The following table contains calculated values of the band gap and effective electron mass for 7 crystals of three elements. The calculations were carried out in VASP with PBEsol. The crystal structures had been relaxed with PBE before these calculations. The mean atomic mass is determined by the formula alone and does not come from the calculations.

```
crystal,band gap (eV),mean atomic mass (u),electron mass (mₑ)
Si2GeO6 (C222),4.4,25.0,0.5
Sn2CO6 (C222),1.6,38.4,0.4
Ge5SnN8 (Pm),1.3,42.4,0.2
K5LiS6 (Amm2),1.3,32.9,0.5
Cs5AgS3 (P-62m),0.9,96.5,0.4
Ag3PS4 (I-42m),0.8,60.4,0.2
TlAu3S2 (C2/m),0.7,143.2,0.3
```

Si2GeO6 is found to have the largest band gap in the table (4.4 eV), while TlAu3S2 has the smallest (0.7 eV). Crystals with a higher mean atomic mass mostly have a smaller band gap. This does not hold for Sn2CO6 and K5LiS6. The mean atomic mass of Sn2CO6 is higher (38.4 u against 32.9 u), but its band gap is larger (1.6 eV against 1.3 eV). A mean band gap of 0.9 eV is found for the 4 crystals that contain sulfur, compared with 2.4 eV for the rest. Band gaps calculated with PBEsol are usually smaller than measured ones.